The table holds the volume per atom and shear modulus of 9 crystals that contain arsenic. All values are my own calculations with MACE-MPA-0, run in MACE 0.3.16.

```
crystal,volume per atom (Å³),shear modulus (GPa)
Nb6SiAs (Pm-3),17.009,90.25
AlNi2As (Pmc2_1),13.664,44.37
Ga5As2P3 (R3m),21.948,40.21
AlIn2AsP2 (Cm),25.329,30.21
Al4In3As6P (Cm),25.381,28.19
Al2SbAs (F-43m),26.373,27.96
Ga3In3As4P2 (C222),25.694,27.29
Ba2Pd4SbAsP2 (I4mm),22.745,22.20
Tl9Sb2AsS9 (P3m1),30.046,4.76
```

On the whole, the shear modulus is lower where the volume per atom is larger. Al4In3As6P does not fit this: its volume per atom is larger than that of Ba2Pd4SbAsP2 (25.381 Å³ against 22.745 Å³), yet its shear modulus is higher (28.19 GPa against 22.20 GPa). For the 3 entries that contain antimony, the mean shear modulus comes to 18.31 GPa, compared with 43.42 GPa for all others.